### Work function and density of states near the Fermi level for films with (101) faces

Below are work function and density of states near the Fermi level for 12 films with (101) faces. The values were computed with PBEsol, using Quantum ESPRESSO.

| crystal | crystal structure | film | work function (eV) | DOS within 0.2 eV of the Fermi level (states/eV per atom) |
|---|---|---|---|---|
| AgO(101) | – | 8 Å, O at the surface | 5.52 | 0.578 |
| CuO(101) | – | 8 Å, O at the surface | 5.40 | 0.687 |
| CuIr2(101) | I4/mcm | 5.3 Å | 5.18 | 1.225 |
| Co2B(101) | I4/mcm | 8.0 Å | 4.82 | 1.207 |
| SrNi2SbAs(101) | – | 8 Å, Sb at the surface | 4.45 | 0.753 |
| BaRu2SbAs(101) | – | 8 Å, Sb at the surface | 4.43 | 1.007 |
| Fe2B(101) | I4/mcm | 8.0 Å | 4.41 | 0.792 |
| SrNi2Ge2(101) | I4/mmm | 7.7 Å | 4.32 | 0.632 |
| Al4CuPt(101) | P4/mmm | 6.7 Å | 4.28 | 0.334 |
| TiH2(101) | I4/mmm | 5.0 Å | 4.26 | 0.680 |
| Hf2Ge(101) | – | 8 Å, Hf at the surface | 3.65 | 0.718 |
| Zr2Ni(101) | I4/mcm | 10.0 Å | 3.62 | 1.146 |

Of the crystals listed, AgO(101) has the largest work function and Zr2Ni(101) the smallest. Sorting by work function gives no clear pattern in density of states near the Fermi level.